# Crystals that contain carbon, with calculated density, mean nearest-neighbour distance and formation energy

This entry recorded the density, mean nearest-neighbour distance and formation energy of 12 crystals that contain carbon. All values were calculated at the r2SCAN level with VASP.

```
crystal	structure	density (g/cm³)	mean nearest-neighbour distance (Å)	formation energy (eV/atom)
Zr2Hf2CN2	I-4m2	9.9	2.251	-1.433
Ge12SnC3	Pm	5.6	2.174	0.455
Na4PC4N3	Fmm2	1.7	1.691	-0.089
TaNbCN	R-3m	11.3	2.194	-0.961
Nb6AlSnC2	Fm-3m	7.5	2.338	-0.225
Ti3VWC5	R3m	7.3	2.140	-0.764
VSiC2	P6_3mc	3.9	1.905	-0.047
Si7PbC8	P3m1	4.6	1.898	-0.014
Nb3W3C2N4	Cm	12.0	2.170	-0.664
Nb3V2CN4	Amm2	7.4	2.158	-1.100
HfTiSi4C6	P3m1	4.9	1.923	-0.227
Si7C	R-3m	2.3	2.209	0.435
```

The table showed a tendency for crystals of higher formation energy to have a lower density. An exception was Ge12SnC3: its formation energy of 0.455 eV/atom was higher than the −0.089 eV/atom of Na4PC4N3, yet its density, 5.6 g/cm³, was higher than that of Na4PC4N3, 1.7 g/cm³. Of the crystals listed, Ge12SnC3 had the highest formation energy, 0.455 eV/atom, and Zr2Hf2CN2 had the lowest formation energy, −1.433 eV/atom. Taken separately, the 5 crystals that contain nitrogen averaged −0.849 eV/atom in formation energy, while the others averaged −0.055 eV/atom.